# The Fermi velocity and density of states near the Fermi level of crystals of two elements

We calculated the Fermi velocity and density of states near the Fermi level of 17 crystals of two elements with MGGAC, using VASP, and collect the results here. Before these calculations, all structures had been relaxed with r2SCAN.

```
crystal   structure  mean Fermi velocity (×10⁵ m/s)  DOS within 0.2 eV of the Fermi level (states/eV per atom)
CuPt3        I4/mmm                           2.778                                                      1.166
NbN              Cm                           2.798                                                      0.301
Ni3Pt    Cu3Au type                           2.968                                                      1.145
VPt            Pmma                           3.231                                                      1.017
NiRu         P4/nmm                           3.633                                                      1.289
TaC         WC type                           3.721                                                      0.793
IrW            Cmmm                           4.068                                                      0.707
PdRu         P4/nmm                           4.716                                                      1.018
RhRu         P4/nmm                           5.742                                                      1.025
BaSi2     CdI2 type                           5.846                                                      0.233
CoGe2      fluorite                           6.269                                                      0.452
IrRu         P4/nmm                           6.630                                                      0.864
MoN       NiAs type                           7.023                                                      0.461
NbSi2        I4/mmm                           7.516                                                      0.279
CoSi2      fluorite                           7.787                                                      0.322
TaC       rock salt                          10.293                                                      0.292
CuAg3        I4/mmm                          12.880                                                      0.271
```

The Fermi velocity spans from 2.778 ×10⁵ m/s for CuPt3 to 12.880 ×10⁵ m/s for CuAg3. On the whole, a higher density of states near the Fermi level goes with a lower Fermi velocity, but not in every case. One exception is RhRu, with a density of states near the Fermi level of 1.025 states/eV per atom and a Fermi velocity of 5.742 ×10⁵ m/s, compared with NbN, with a density of states near the Fermi level of 0.301 states/eV per atom and a Fermi velocity of 2.798 ×10⁵ m/s. Its density of states near the Fermi level is higher, but its Fermi velocity is higher.